**Minimum direct gaps of crystals of four elements**

For 13 crystals of four elements, the minimum direct gaps were calculated at the HSE06 level using VASP. The results are collected in the following table. Structural relaxation was carried out separately, with PBE, prior to these calculations. The mean atomic mass is not a result of the calculations. It follows directly from the chemical formula.

| crystal | mean atomic mass (u) | minimum direct gap (eV) |
|---|---|---|
| YScSi2O7 (C2/m) | 27 | 6.5 |
| CaLa2SnO6 (R-3) | 53 | 5.8 |
| Sc2HfPbO6 (Pmn2_1) | 57 | 4.4 |
| KTi2BiO6 (Amm2) | 44 | 4.4 |
| BaSrTi2O6 (Pm) | 42 | 4.1 |
| Sr3Ti2SnO9 (P4/mmm) | 41 | 3.7 |
| Ga3In3WO12 (R3) | 49 | 3.7 |
| Na2LaLuS4 (C2/m) | 61 | 3.5 |
| KLaSn2O6 (P4/mmm) | 51 | 3.3 |
| Lu2GaInO6 (P-3m1) | 63 | 2.9 |
| KLiSO (P3m1) | 24 | 1.9 |
| K4BeAsP (R3m) | 39 | 1.7 |
| Zr2HfTiS8 (C2/m) | 55 | 0.9 |

The mean atomic mass and the minimum direct gap show no clear relation in this table. The 10 crystals that contain oxygen have a mean minimum direct gap of 4.1 eV. The others have a mean of 2.0 eV. The largest minimum direct gap in the table belongs to YScSi2O7, with 6.5 eV. The smallest belongs to Zr2HfTiS8, with 0.9 eV.

These results say nothing about whether each crystal can be made, and some of the crystals are known only from calculations.